### Computed volume per atom, band gap and formation energy of crystals that contain cadmium

Calculations with LDA in VASP 6.6.1 supplied the volume per atom, band gap and formation energy shown for the 14 crystals that contain cadmium in this table.

| crystal | structure | volume per atom (Å³) | band gap (eV) | formation energy (eV/atom) |
|---|---|---|---|---|
| Al2Cd3SiO8 | Cm | 10.954 | 1.07 | -2.2933 |
| Mg3Cd5O8 | Pm | 14.112 | 0.29 | -1.8421 |
| CdSnO3 | C2/m | 13.500 | 0.52 | -1.6599 |
| ZnCdO2 | P3m1 | 13.433 | 0.00 | -1.4149 |
| Zn5CdS2O4 | P3m1 | 14.373 | 0.00 | -1.2440 |
| CdO | zinc blende | 15.763 | 0.00 | -1.1958 |
| CdCuO2 | P4/mmm | 11.024 | 0.00 | -0.9576 |
| BeCd2Se3 | Cc | 23.038 | 1.25 | -0.6063 |
| MgCdAsCl | P3m1 | 26.459 | 0.00 | -0.5799 |
| Mg5CdAs4 | P-42m | 22.978 | 0.16 | -0.3766 |
| CdPbSeS | P-6m2 | 30.852 | 0.00 | -0.3224 |
| HgCdTe2 | P3m1 | 33.395 | 0.00 | -0.2413 |
| Na2MgCd | P6_3/mmc | 25.709 | 0.00 | -0.0009 |
| CdAuSb | P4/nmm | 23.992 | 0.00 | 0.0538 |

At 33.395 Å³, the volume per atom of HgCdTe2 is the largest listed, whereas that of Al2Cd3SiO8, at 10.954 Å³, is the smallest. There is a broad tendency for the volume per atom to follow the formation energy, so that a higher formation energy mostly comes with a larger volume per atom. Compare CdCuO2 with Mg3Cd5O8. The former has the higher formation energy, -0.9576 eV/atom against -1.8421 eV/atom, but its volume per atom is smaller, 11.024 Å³ against 14.112 Å³.

Band gaps calculated with LDA are usually smaller than measured ones.